# Calculated mean nearest-neighbour distance, formation energy and density of states near the Fermi level for crystals that contain tantalum

This table holds calculated mean nearest-neighbour distance, formation energy and density of states near the Fermi level for 15 crystals that contain tantalum. The method was optB88-vdW, and the program VASP.

| crystal | structure | mean nearest-neighbour distance (Å) | formation energy (eV/atom) | DOS within 0.2 eV of the Fermi level (states/eV per atom) |
|---|---|---|---|---|
| Ta3Rh | Cu3Au type | 2.899 | -0.06 | 1.182 |
| Ta3In | P4/mmm | 2.878 | 0.07 | 0.580 |
| Ta3Ru | Cmcm | 2.790 | -0.23 | 0.518 |
| TiTaW2 | Pmmm | 2.764 | -0.03 | 1.266 |
| TaNbRu2 | P4/mmm | 2.724 | -0.27 | 0.915 |
| Ta3Pt | Pm-3n | 2.671 | -0.40 | 1.208 |
| Ta3Ir | Pm-3n | 2.659 | -0.48 | 0.442 |
| TaCo2Ru | P4/mmm | 2.633 | -0.24 | 1.054 |
| TaSnS4 | P-6m2 | 2.558 | -0.71 | 0.551 |
| TaP | WC type | 2.548 | -0.92 | 0.155 |
| TaNi3 | P6_3/mmc | 2.527 | -0.36 | 0.512 |
| HfTaC2 | R-3m | 2.265 | -0.94 | 0.289 |
| Ta4NbC5 | I4/mmm | 2.235 | -0.69 | 0.331 |
| Hf3TaN4 | P4/mmm | 2.234 | -1.73 | 0.312 |
| TaMoN2 | P6_3/mmc | 2.192 | -0.84 | 0.339 |

As a tendency, the crystals whose density of states near the Fermi level is higher also show a higher formation energy. Ta3Pt and Ta3In do not follow the tendency. The density of states near the Fermi level is 1.208 states/eV per atom for Ta3Pt and 0.580 states/eV per atom for Ta3In, so higher for Ta3Pt, while the formation energy of Ta3Pt (-0.40 eV/atom) is lower than that of Ta3In (0.07 eV/atom). A further exception concerns TaNbRu2 and Ta3Ru. TaNbRu2 has the higher density of states near the Fermi level of the two (0.915 states/eV per atom against 0.518 states/eV per atom), yet its formation energy is lower than that of Ta3Ru (-0.27 eV/atom against -0.23 eV/atom). The density of states near the Fermi level ranges from 0.155 states/eV per atom for TaP to 1.266 states/eV per atom for TiTaW2.